# Surface energy and band gap, computed for films with (110) faces that contain oxygen

We calculated surface energy and band gap for 14 films with (110) faces that contain oxygen with PBE, using VASP, and put the results in the table below.

| crystal | crystal structure | film | surface energy (J/m²) | band gap (eV) |
|---|---|---|---|---|
| Mg3ZnO4(110) | P4/mmm | 6.4 Å | 0.80 | 2.3 |
| Ba2YNbO6(110) | Fm-3m | 12.0 Å | 1.16 | 2.5 |
| Al2O3(110) | C2/m | 8.6 Å | 1.79 | 3.2 |
| Cs2HgO2(110) | I4/mmm | 12.8 Å | 0.10 | 2.1 |
| MgCO3(110) | Pnma | 7.0 Å | 0.62 | 3.8 |
| MoSO(110) | half-Heusler | 5.9 Å | 0.39 | 0.0 |
| Mg2SO(110) | P4/mmm | 9.7 Å | -0.03 | 3.1 |
| CaO(110) | rock salt | 3.4 Å | 1.15 | 2.3 |
| Ge2N2O(110) | Imm2 | 8.8 Å | 1.47 | 1.7 |
| HfO2(110) | I4_1/amd | 4.2 Å | 1.82 | 2.7 |
| MnO(110) | rock salt | 7.9 Å | 1.08 | 0.0 |
| Mg2ZnCdO4(110) | P4mm | 8.9 Å | 0.51 | 1.1 |
| ScPO4(110) | I4_1/amd | 7.1 Å | 0.76 | 4.0 |
| Ta2O5(110) | Cmmm | 3.7 Å | 0.54 | 2.8 |

As far as this table goes, surface energy and band gap look unrelated.